Calculated band gap, volume per atom and formation energy of crystals that contain aluminium

Below are 9 crystals that contain aluminium with their band gap, volume per atom and formation energy. The values come from calculations with r2SCAN+D3(BJ)-ATM, run in the unnamed plane-wave code.

```
crystal,structure,band gap (eV),volume per atom (Å³),formation energy (eV/atom)
AlI3O9,P6_3,3.988,13.989,-0.98
AlGaIn4As6,Cm,0.573,26.137,-0.42
ThLuAl6,P-6m2,0.000,19.761,-0.41
BaHfAl2O6,R32,3.802,10.736,-3.18
AlInO3,R3c,3.166,10.103,-2.56
Al2Ga2InN5,Imm2,1.950,11.652,-0.92
ScAlO3,R3c,5.272,9.687,-3.58
YV2AlO8,I-4,2.439,10.457,-2.89
Sr2NbAlO6,Fm-3m,3.508,11.733,-3.34
```

Crystals with a higher formation energy mostly have a smaller band gap. This does not hold for AlI3O9 and YV2AlO8. AlI3O9 has the higher formation energy of the two, -0.98 eV/atom against -2.89 eV/atom. Its band gap of 3.988 eV is larger than the 2.439 eV of YV2AlO8.